The table gives volume per atom and density for 13 crystals that contain antimony, calculated with PBEsol in VASP. Unlike the other columns, mean atomic mass is taken from the formula, not calculated.

```
crystal             volume per atom (Å³)  mean atomic mass (u)  density (g/cm³)
PtSb (R-3m)                        20.44                158.42             12.9
TaSb (WC type)                     20.55                151.35             12.2
In3Sb (Cu3Au type)                 26.71                116.55              7.2
LaCuSb2 (P4/nmm)                   24.04                111.49              7.7
In8Sb3As5 (R3m)                    30.61                103.65              5.6
GaSb (rock salt)                   23.21                 95.74              6.8
ZrSi2Sb4 (P-42m)                   29.81                 90.63              5.0
NiSb (zinc blende)                 22.28                 90.23              6.7
La2SbO2 (I4/mmm)                   22.21                 86.32              6.5
SbAsSe4 (P4/mmm)                   30.51                 85.43              4.6
Ga2SbAs (Ima2)                     25.61                 84.03              5.4
Be2Sb (P4/nmm)                     14.25                 46.59              5.4
SbAsH6 (R-3m)                      13.14                 25.34              3.2
```

At the ends of the density range stand SbAsH6, with 3.2 g/cm³, and PtSb, with 12.9 g/cm³. Crystals with a higher mean atomic mass mostly have a higher density as well. An exception is In8Sb3As5. Its mean atomic mass, 103.65 u, is higher than that of NiSb, 90.23 u, but its density, 5.6 g/cm³, is lower than the 6.7 g/cm³ of NiSb. More room per atom explains why In8Sb3As5 is less dense than NiSb even with heavier atoms. Its volume per atom is 30.61 Å³, against 22.28 Å³ for NiSb. For the 4 crystals that contain arsenic, the density averages 4.7 g/cm³. The remaining crystals average 7.8 g/cm³.